Listed below are 13 crystals of space group P3m1 with their shear modulus, elastic constant C11 and elastic constant C44, calculated in SevenNet at the SevenNet-l3i5 level. The calculations say nothing about whether every crystal here can be made. Some have so far existed only on paper.

```
crystal    shear modulus (GPa)  C11 (GPa)  C44 (GPa)
ZnCuTe2                   9.29      57.61       8.15
ZnHgSe2                  15.80      65.83      14.05
In3SbAs2                 17.26      67.72      15.58
GeSnPbC                  14.13      85.38       6.93
In2TlP3                  31.67      98.54      28.52
Ga3AsP2                  35.98     123.19      31.57
In2Cu9Au                 23.72     131.12      32.18
Al3NiCu                  47.57     191.49      40.79
Al3CoCu                  54.70     205.23      47.10
MgZnCdO3                 57.21     225.71      51.51
Al2WMoN4                 57.01     266.72      42.00
Y2Sc3AlN6               104.81     314.34     111.56
InB3N4                  121.48     399.93      74.12
```

The elastic constant C44 ranges from 6.93 GPa for GeSnPbC to 111.56 GPa for Y2Sc3AlN6. Across the table, the elastic constant C44 mostly increases with the shear modulus. Compared with ZnCuTe2, GeSnPbC has a higher shear modulus (14.13 GPa against 9.29 GPa) but an elastic constant C44 that is lower (6.93 GPa against 8.15 GPa). This pair runs against the tendency. The 3 crystals that contain nitrogen have a mean elastic constant C44 of 75.89 GPa, the others a mean of 27.64 GPa.